Calculations with PBEsol in the unnamed code gave the elastic constant C12, elastic constant C33, mean nearest-neighbour distance and elastic constant C13 of 8 crystals that contain zinc, which are collected in this table.

| crystal | C12 (GPa) | C33 (GPa) | mean nearest-neighbour distance (Å) | C13 (GPa) |
|---|---|---|---|---|
| NbZnAu6 (P4/mmm) | 166 | 257.6 | 2.786 | 149.4 |
| HfZn3Al3 (R-3m) | 48 | 154.4 | 2.778 | 41.1 |
| Zn3CdSe2S2 (R3m) | 47 | 121.3 | 2.380 | 42.6 |
| Zn5CdSe2S4 (P3m1) | 53 | 130.8 | 2.348 | 43.6 |
| Mg3Zn2O5 (R-3m) | 100 | 326.5 | 2.109 | 91.3 |
| ZnF2 (rutile) | 96 | 198.1 | 2.027 | 93.6 |
| ZnCdO2 (R3m) | 90 | 212.9 | 2.012 | 94.5 |
| MgZn4O5 (I-4) | 110 | 165.2 | 1.969 | 126.3 |

No crystal in the table had an elastic constant C12 above that of NbZnAu6, which was 166 GPa, or below that of Zn3CdSe2S2, which was 47 GPa. Crystals with a higher elastic constant C13 mostly had a higher elastic constant C12 as well. The tendency did not hold for ZnCdO2 and Mg3Zn2O5. ZnCdO2 had an elastic constant C13 of 94.5 GPa and an elastic constant C12 of 90 GPa, while Mg3Zn2O5 had 91.3 GPa and 100 GPa, so the higher elastic constant C13 came with the lower elastic constant C12. A mean elastic constant C12 of 63 GPa was found for the 3 crystals that contain cadmium, compared with 104 GPa for the remaining ones.